On the electron affinity, ionisation energy and minimum direct gap of films that contain arsenic

The table lists electron affinity, ionisation energy and minimum direct gap for 16 films that contain arsenic, calculated with SCAN in VASP. All crystal structures had been relaxed with r2SCAN before these calculations.

```
crystal,crystal structure,film,electron affinity (eV),ionisation energy (eV),minimum direct gap (eV)
B3Sb2As(100),Imm2,7.2 Å,4.601,5.167,0.71
AlIn2SbAs2(100),Imm2,6.5 Å,4.583,5.051,0.85
ZnSnAs2(110),I-42d,8.3 Å,4.464,5.056,0.95
AlIn2As2P(010),Imm2,6.2 Å,4.438,5.218,1.20
In3SbAs2(100),I-4m2,6.6 Å,4.418,4.817,0.78
CdSnAs2(110),I-42d,8.6 Å,4.349,5.125,0.90
ScAsO4(110),I4_1/amd,9.5 Å,4.281,8.249,3.97
Al5As3P2(100),I-4m2,7.9 Å,4.216,5.735,1.97
AlGa2As2P(010),Cm,7.9 Å,4.063,5.456,1.61
GaAlAs2(100),Pmn2_1,8.0 Å,4.056,5.403,1.40
AlGa2Sb2As(11-20),P3m1,8.5 Å,4.001,4.944,1.09
GaAs(110),zinc blende,16.0 Å,3.980,5.070,1.09
AlIn2AsP2(010),Cm,8.2 Å,3.827,5.510,1.79
In2AsP(11-20),R3m,4.2 Å,3.528,5.438,1.99
BaAgAs(11-20),P6_3/mmc,11.4 Å,3.330,3.518,0.19
Sr3As4(010),Fdd2,4.4 Å,2.227,3.509,1.35
```

A larger minimum direct gap mostly goes with a higher ionisation energy. Compared with B3Sb2As(100), Sr3As4(010) has a larger minimum direct gap (1.35 eV, 0.71 eV) and still a lower ionisation energy (3.509 eV, 5.167 eV). The largest minimum direct gap belongs to ScAsO4(110) (3.97 eV), the smallest to BaAgAs(11-20) (0.19 eV).